The table below lists the maximum atomic spin moment and maximum gap near the Fermi level of 10 cadmium-doped crystals that contain oxygen. All values were calculated with r2SCAN in VASP 6.6.1.

```
crystal   crystal structure                      defect  max. spin moment of an atom (μB)  max. gap near the Fermi level (eV)
CoCO3                  R-3c  Cd-doped, cell of 40 atoms                             2.719                               1.504
SiO2                 P3_221  Cd-doped, cell of 54 atoms                             0.420                               5.135
Al2O3                   R3m  Cd-doped, cell of 35 atoms                             0.255                               4.229
YCuO2                  R-3m  Cd-doped, cell of 28 atoms                             0.201                               1.387
YGaO3                  Pnma  Cd-doped, cell of 40 atoms                             0.182                               3.956
Al4Bi2O9               Pbam  Cd-doped, cell of 30 atoms                             0.171                               3.083
YAlO3                  Pnma  Cd-doped, cell of 40 atoms                             0.169                               5.649
BaAl2O4              P6_322  Cd-doped, cell of 42 atoms                             0.166                               3.829
MgGaInO4                R3m  Cd-doped, cell of 28 atoms                             0.161                               2.249
AlIn3O6                  R3  Cd-doped, cell of 40 atoms                             0.107                               2.250
```

There is no clear trend linking the maximum gap near the Fermi level to the maximum atomic spin moment in this set.